# Calculated Poisson's ratio and longitudinal speed of sound of crystals that contain cobalt

Using PET-OMat-S in UPET, I worked out the Poisson's ratio and longitudinal speed of sound for 11 crystals that contain cobalt, and these calculated values make up the table below. It should be said that the mean atomic mass is taken from the formula and is not an output of the calculations.

```
crystal      structure  Poisson's ratio  mean atomic mass (u)  longitudinal speed of sound (km/s)
CoIr2Sn3          Cmmm            0.285                 133.3                                4.51
MnFe2Co           R-3m            0.126                  56.4                                4.95
HfCoNiSi2       P4/nmm            0.299                  70.5                                5.79
TaAlCoRu          Pmmm            0.321                  92.0                                5.43
Fe4CoNi5Ru2       I4mm            0.296                  64.8                                5.82
TiCo2NiSi2      P2_1/c            0.348                  46.8                                6.46
Ti2CoNiO6           R3            0.312                  30.9                                7.42
TiNbCo4         P4_122            0.273                  62.8                                6.32
TiMnCo4Sn2      P4/nmm            0.281                  72.0                                5.56
CdCoC2O6           R-3            0.320                  29.1                                5.94
MnCoPdPt          Pmmm            0.243                 103.8                                4.51
```

For the 4 crystals that contain titanium, the average longitudinal speed of sound comes to 6.44 km/s, against 5.28 km/s for the remaining crystals. On the whole, crystals with a higher longitudinal speed of sound have a lower mean atomic mass, although the pattern is not perfect. HfCoNiSi2 goes against this. Its longitudinal speed of sound is higher than that of MnFe2Co (5.79 km/s against 4.95 km/s), yet its mean atomic mass is higher (70.5 u against 56.4 u).